Computed bulk modulus and lattice parameter a across crystals with the Heusler structure

What follows is a table of bulk modulus and lattice parameter a for 14 crystals with the Heusler structure, computed with MACE-MPA-0 in MACE 0.3.16.

```
crystal  bulk modulus (GPa)   a (Å)
SrCaCd2               25.72  7.9472
CsNa2As               21.46  7.7107
RbLi2Sb               26.93  7.3722
Mg2CdAu               57.87  6.7486
MgInNi2              106.33  6.1926
RuWGe2               221.40  6.1720
MnCo2Pb              154.51  6.1441
VRuGe2               143.90  6.1005
ZrGaCo2              176.07  6.0530
V2FeW                267.65  5.9840
NbAlFe2              231.27  5.9254
TaAlFe2              252.57  5.9137
Al2NiRu              196.51  5.8894
VAlFe2               220.92  5.7258
```

By and large, the lattice parameter a is smaller for crystals whose bulk modulus is higher. Against the tendency, V2FeW and VAlFe2 stand the other way round in lattice parameter a: V2FeW has the higher bulk modulus (267.65 GPa vs. 220.92 GPa), but a lattice parameter a of 5.9840 Å, which is larger than 5.7258 Å. Another case that goes against the trend is RuWGe2 versus ZrGaCo2. RuWGe2 has the higher bulk modulus (221.40 GPa against 176.07 GPa), yet its lattice parameter a of 6.1720 Å is larger than the 6.0530 Å of ZrGaCo2. Going down the group in VAlFe2 220.92 GPa, NbAlFe2 231.27 GPa, TaAlFe2 252.57 GPa, the bulk modulus rises at every step. Averaged over the 4 crystals that contain iron, the bulk modulus is 243.10 GPa, compared with 113.07 GPa for the rest.